The Fermi velocity and formation energy given here for 8 crystals of two elements came from r2SCAN+rVV10 calculations run in VASP 6.6.1.

| crystal | structure | mean Fermi velocity (×10⁵ m/s) | formation energy (eV/atom) |
|---|---|---|---|
| Al2Pd | antifluorite | 11.071 | -0.619 |
| TaW3 | P2/m | 7.942 | -0.073 |
| HgTe | NiAs type | 6.654 | 0.005 |
| SnS | NiAs type | 5.892 | -0.389 |
| GeTe | Cmcm | 5.633 | -0.010 |
| Si3C | P3m1 | 4.918 | 0.278 |
| Ta2Ag | Fmmm | 4.705 | 0.146 |
| AuO2 | Fmmm | 2.533 | 0.295 |

The highest Fermi velocity in the table belonged to Al2Pd (11.071 ×10⁵ m/s), the lowest to AuO2 (2.533 ×10⁵ m/s). Where the Fermi velocity was higher, the formation energy was mostly lower. Not every pair followed it. TaW3 had a higher Fermi velocity than SnS (7.942 ×10⁵ m/s against 5.892 ×10⁵ m/s), but a formation energy of -0.073 eV/atom, which was higher than the -0.389 eV/atom of SnS.